The table lists the degree of spin polarisation near the Fermi level and maximum atomic spin moment of 9 crystals that contain oxygen, calculated with PBE in Quantum ESPRESSO 7.5. The column of mean atomic mass is derived from the chemical formula alone.

| crystal | structure | mean atomic mass (u) | degree of spin polarisation (%) | max. spin moment of an atom (μB) |
|---|---|---|---|---|
| TiNbSn2O6 | P4/mmm | 47 | 4 | 0.08 |
| LiCoO2 | P4/mmm | 24 | 52 | 1.90 |
| SrHfTi2O6 | R32 | 46 | 55 | 0.50 |
| BaYFeCuO5 | P4mm | 47 | 8 | 3.28 |
| V2SeI2O | P4mm | 75 | 15 | 1.19 |
| Ca2TaFeO6 | P4/mmm | 41 | 45 | 3.07 |
| NaScFe2O4 | P4/mmm | 30 | 61 | 2.60 |
| TiNbO4 | I-4m2 | 34 | 72 | 0.36 |
| Fe2O3 | R-3c | 32 | 97 | 0.87 |

A higher degree of spin polarisation near the Fermi level mostly goes with a lower mean atomic mass. An exception is seen for TiNbO4 and LiCoO2: TiNbO4 has the higher degree of spin polarisation near the Fermi level of the two (72 % against 52 %), yet its mean atomic mass is higher (34 u against 24 u). At the ends of the range of the degree of spin polarisation near the Fermi level stand Fe2O3 (97 %) and TiNbSn2O6 (4 %).